Using the unnamed code at the r2SCAN level, we computed the lattice parameter b, mean nearest-neighbour distance and density of 13 crystals of space group P2_1/m that contain sulfur. The table collects these results. Unlike the other values, the mean atomic mass needs no calculation beyond the formula.

| crystal | mean atomic mass (u) | b (Å) | mean nearest-neighbour distance (Å) | density (g/cm³) |
|---|---|---|---|---|
| CdSO3 | 38 | 5.1718 | 1.689 | 5.10 |
| InBiS2 | 97 | 3.7636 | 2.651 | 6.20 |
| PbSO3 | 57 | 5.3450 | 1.743 | 6.47 |
| In6S7 | 70 | 3.9074 | 2.605 | 4.98 |
| Sb2Te2S | 106 | 4.1818 | 2.738 | 5.42 |
| Ga6S7 | 49 | 3.6439 | 2.408 | 4.27 |
| BaSO3 | 43 | 5.4997 | 1.786 | 4.41 |
| HfTiS4 | 59 | 3.7099 | 2.483 | 5.17 |
| SrSO3 | 34 | 5.2723 | 1.752 | 3.94 |
| LiSbS2 | 48 | 5.4843 | 2.498 | 3.64 |
| HfVS4 | 60 | 3.6283 | 2.465 | 5.39 |
| HfSnS4 | 71 | 3.7458 | 2.539 | 5.53 |
| In3BiS6 | 75 | 3.8886 | 2.549 | 5.15 |

The mean nearest-neighbour distance is largest for Sb2Te2S, at 2.738 Å, and smallest for CdSO3, at 1.689 Å. Crystals with a larger mean nearest-neighbour distance mostly have a higher mean atomic mass as well, although this is a tendency rather than a strict rule. BaSO3 and PbSO3 go against this. The mean nearest-neighbour distance is larger for BaSO3 (1.786 Å) than for PbSO3 (1.743 Å), whereas the mean atomic mass of BaSO3, 43 u, is lower than that of PbSO3, 57 u.